Films with (11-20) faces compared by mean nearest-neighbour distance, band gap, ionisation energy and surface energy

Each row gives the calculated mean nearest-neighbour distance, band gap, ionisation energy and surface energy of one of 11 films with (11-20) faces (r2SCAN, the unnamed code).

| crystal | crystal structure | film | mean nearest-neighbour distance (Å) | band gap (eV) | ionisation energy (eV) | surface energy (J/m²) |
|---|---|---|---|---|---|---|
| MgTe(11-20) | NiAs type | 6.3 Å | 2.802 | 1.45 | 5.659 | 0.5 |
| CdSe(11-20) | NiAs type | 10.2 Å | 2.673 | 1.11 | 5.853 | 0.4 |
| Ti2Pt2SiGe(11-20) | R3m | 8.3 Å | 2.480 | 0.16 | 4.317 | 2.2 |
| ZnCdSe2(11-20) | P3m1 | 12.4 Å | 2.476 | 1.92 | 5.971 | 0.3 |
| MgZn4S5(11-20) | R3m | 5.8 Å | 2.285 | 3.24 | 6.340 | 0.6 |
| In2CS(11-20) | R3m | 11.5 Å | 2.251 | 0.53 | 4.859 | 0.9 |
| ScInCdO4(11-20) | R3m | 8.7 Å | 2.082 | 2.00 | 5.642 | 1.1 |
| RbSbF6(11-20) | R-3 | 11.6 Å | 2.023 | 6.29 | 10.160 | 0.1 |
| MgMoN2(11-20) | P6_3/mmc | 7.2 Å | 2.006 | 0.23 | 3.652 | 3.3 |
| Li2NbBiO6(11-20) | R-3 | 5.3 Å | 1.938 | 1.70 | 7.053 | 1.0 |
| TiO2(11-20) | P6_222 | 12.4 Å | 1.816 | 3.65 | 7.625 | 0.7 |

RbSbF6(11-20) has the largest band gap in the table, 6.29 eV, and Ti2Pt2SiGe(11-20) the smallest, 0.16 eV. Crystals with a higher ionisation energy mostly have a larger band gap as well. Compare CdSe(11-20) and ScInCdO4(11-20): the ionisation energy is 5.853 eV against 5.642 eV, so higher for CdSe(11-20), but the band gap of CdSe(11-20), 1.11 eV, is smaller than the 2.00 eV of ScInCdO4(11-20).